## Density and volume per atom of crystals of space group I4/mcm, a worked exercise

Consider the following 9 crystals of space group I4/mcm. Their density and volume per atom were calculated using VASP 6.6.1 at the PBE level, and the results are given in the table. The mean atomic mass column is obtained from the formula alone, not from the computed results.

```
crystal	density (g/cm³)	volume per atom (Å³)	mean atomic mass (u)
Ba	3.5	64.8	137
Mg4S	0.9	45.7	26
RbAs2	3.3	39.4	78
NaSb2	5.2	28.3	89
MoTe2	8.6	22.6	117
LiCl	1.6	22.5	21
Be2S	2.5	11.2	17
ZnGeN3	6.0	9.9	36
LiTiH3	2.2	8.8	12
```

Crystals with a larger volume per atom tend, on the whole, to have a higher mean atomic mass as well. Compare Mg4S with MoTe2: Mg4S has the larger volume per atom, 45.7 Å³ as against 22.6 Å³, and yet its mean atomic mass (26 u) is lower than that of MoTe2 (117 u). Looking down the volume per atom column, the values run from 8.8 Å³ for LiTiH3 up to 64.8 Å³ for Ba.